The density of states near the Fermi level and Fermi velocity of elemental crystals

Using GPAW with PBEsol+SOC, the density of states near the Fermi level and Fermi velocity were computed for 6 elemental crystals. The table below summarises the results. Before these calculations, the structures had been relaxed using PBE.

<table>
<tr><th>crystal</th><th>DOS within 0.2 eV of the Fermi level (states/eV per atom)</th><th>mean Fermi velocity (×10⁵ m/s)</th></tr>
<tr><td>Ag (hcp)</td><td>0.289</td><td>13.17</td></tr>
<tr><td>Sn (I4_1/amd)</td><td>0.498</td><td>12.07</td></tr>
<tr><td>Mo (bcc)</td><td>0.634</td><td>7.70</td></tr>
<tr><td>Ru (hcp)</td><td>0.818</td><td>6.61</td></tr>
<tr><td>Pt (hcp)</td><td>1.667</td><td>3.39</td></tr>
<tr><td>Pd (hcp)</td><td>2.350</td><td>2.28</td></tr>
</table>

Of the crystals in the table, Pd had the highest density of states near the Fermi level, at 2.350 states/eV per atom, and Ag the lowest, at 0.289 states/eV per atom. The crystal that came first in the ranking by density of states near the Fermi level came last in the ranking by Fermi velocity, and this reversal held throughout the table.